Calculated density and volume per atom of crystals that contain arsenic

The table holds calculated density and volume per atom for 18 crystals that contain arsenic. The method was r2SCAN, and the program was VASP. The mean atomic mass does not come from the calculations. It is found from the formula alone.

```json
[
  {"crystal": "LaRuAsO", "structure": "P4/nmm", "density (g/cm³)": 7.54, "volume per atom (Å³)": 18.2, "mean atomic mass (u)": 82.73},
  {"crystal": "Ga3AsP2", "structure": "Imm2", "density (g/cm³)": 4.55, "volume per atom (Å³)": 21.0, "mean atomic mass (u)": 57.67},
  {"crystal": "GaAlAs2", "structure": "P-4m2", "density (g/cm³)": 4.50, "volume per atom (Å³)": 22.7, "mean atomic mass (u)": 61.64},
  {"crystal": "AlIn3As4", "structure": "Amm2", "density (g/cm³)": 5.17, "volume per atom (Å³)": 27.0, "mean atomic mass (u)": 83.89},
  {"crystal": "In3As", "structure": "Cu3Au type", "density (g/cm³)": 7.01, "volume per atom (Å³)": 24.8, "mean atomic mass (u)": 104.85},
  {"crystal": "La3ScAs4", "structure": "Pm-3m", "density (g/cm³)": 5.68, "volume per atom (Å³)": 27.8, "mean atomic mass (u)": 95.17},
  {"crystal": "As2Se", "structure": "I4_1/amd", "density (g/cm³)": 5.87, "volume per atom (Å³)": 21.6, "mean atomic mass (u)": 76.27},
  {"crystal": "Ga3AlAs4", "structure": "P-43m", "density (g/cm³)": 4.88, "volume per atom (Å³)": 22.8, "mean atomic mass (u)": 66.98},
  {"crystal": "Ga4As3P", "structure": "P-4m2", "density (g/cm³)": 5.02, "volume per atom (Å³)": 22.1, "mean atomic mass (u)": 66.83},
  {"crystal": "InBAs2", "structure": "P-4m2", "density (g/cm³)": 5.62, "volume per atom (Å³)": 20.3, "mean atomic mass (u)": 68.87},
  {"crystal": "Ga3InAs4", "structure": "P-43m", "density (g/cm³)": 5.36, "volume per atom (Å³)": 24.1, "mean atomic mass (u)": 77.96},
  {"crystal": "B2BiAs", "structure": "R3m", "density (g/cm³)": 7.43, "volume per atom (Å³)": 17.1, "mean atomic mass (u)": 76.38},
  {"crystal": "Ga3InAs4", "structure": "Pmm2", "density (g/cm³)": 5.37, "volume per atom (Å³)": 24.1, "mean atomic mass (u)": 77.96},
  {"crystal": "Ga3BAs4", "structure": "P-43m", "density (g/cm³)": 5.32, "volume per atom (Å³)": 20.3, "mean atomic mass (u)": 64.96},
  {"crystal": "InB3As4", "structure": "Amm2", "density (g/cm³)": 5.36, "volume per atom (Å³)": 17.3, "mean atomic mass (u)": 55.87},
  {"crystal": "LaBeAsO", "structure": "P4/nmm", "density (g/cm³)": 5.68, "volume per atom (Å³)": 17.5, "mean atomic mass (u)": 59.71},
  {"crystal": "BAs", "structure": "rock salt", "density (g/cm³)": 5.84, "volume per atom (Å³)": 12.2, "mean atomic mass (u)": 42.87},
  {"crystal": "GaAlAs2", "structure": "P4/mmm", "density (g/cm³)": 5.50, "volume per atom (Å³)": 18.6, "mean atomic mass (u)": 61.64}
]
```

Of all the crystals, La3ScAs4 has the largest volume per atom. It is 27.8 Å³. At the other end stands BAs, with 12.2 Å³. The mean atomic mass and the volume per atom mostly rise together. A crystal with a higher mean atomic mass usually has a larger volume per atom. The trend fails for LaRuAsO and GaAlAs2 (P-4m2). Their mean atomic mass values are 82.73 u and 61.64 u. Their volume per atom values are 18.2 Å³ and 22.7 Å³. The volume per atom of LaRuAsO is smaller, although its mean atomic mass is higher.